Calculations with MACE-MPA-0, performed in MACE 0.3.16, provide the mean nearest-neighbour distance and surface energy of the 16 films that contain phosphorus tabulated below.

| crystal | crystal structure | film | mean nearest-neighbour distance (Å) | surface energy (J/m²) |
|---|---|---|---|---|
| ScPO4(100) | I-4 | 14.3 Å | 1.602 | 0.86 |
| B3P2N(100) | Imm2 | 6.0 Å | 1.659 | 1.12 |
| Ge2PNO(010) | Cc | 12.4 Å | 1.908 | 0.70 |
| GaBP2(100) | P-4m2 | 12.3 Å | 2.105 | 0.70 |
| AlP(110) | zinc blende | 7.7 Å | 2.333 | 0.83 |
| Al2AsP(11-20) | P3m1 | 5.9 Å | 2.359 | 0.66 |
| Al2GaInP4(010) | Cm | 7.9 Å | 2.367 | 0.69 |
| AlGa3As2P2(010) | Cm | 8.0 Å | 2.375 | 0.65 |
| Ga3InP4(010) | Cm | 9.8 Å | 2.380 | 0.65 |
| GaInP2(100) | Pmn2_1 | 10.0 Å | 2.408 | 0.61 |
| Ga5As4P(11-20) | R3m | 6.0 Å | 2.422 | 0.60 |
| AlIn2As2P(010) | Cm | 4.2 Å | 2.435 | 0.48 |
| BaCaGa4P4(11-20) | P-3m1 | 3.9 Å | 2.452 | 0.53 |
| CdSnP2(11-20) | R3m | 8.3 Å | 2.538 | 0.40 |
| In3AsP2(11-20) | P3m1 | 6.3 Å | 2.559 | 0.53 |
| Sr3P4(010) | Fdd2 | 8.6 Å | 2.580 | 0.60 |

Crystals with a larger mean nearest-neighbour distance tend to have a lower surface energy, although the relation is not strict. Against this tendency, Sr3P4(010) has a larger mean nearest-neighbour distance than AlIn2As2P(010) (2.580 Å and 2.435 Å) but a higher surface energy (0.60 J/m² and 0.48 J/m²).